## A table of crystals of two elements and their mean nearest-neighbour distance and Fermi velocity

GPAW was used to compute the mean nearest-neighbour distance and Fermi velocity of 9 crystals of two elements with r2SCAN. The table collects the results.

| crystal | mean nearest-neighbour distance (Å) | mean Fermi velocity (×10⁵ m/s) |
|---|---|---|
| Ti3Ga (P4/mmm) | 2.76 | 2.9 |
| TiAg (P4/nmm) | 2.85 | 4.6 |
| HfC (NiAs type) | 2.37 | 5.0 |
| Li3Ge (Fm-3m) | 2.70 | 7.7 |
| Li3Pb (Fm-3m) | 2.89 | 8.5 |
| PtGe (zinc blende) | 2.41 | 9.8 |
| GaSi (rock salt) | 2.61 | 14.1 |
| GeAs (rock salt) | 2.69 | 15.7 |
| CdAu (CsCl type) | 2.90 | 15.8 |

There is no obvious pattern between the mean nearest-neighbour distance and the Fermi velocity in these data.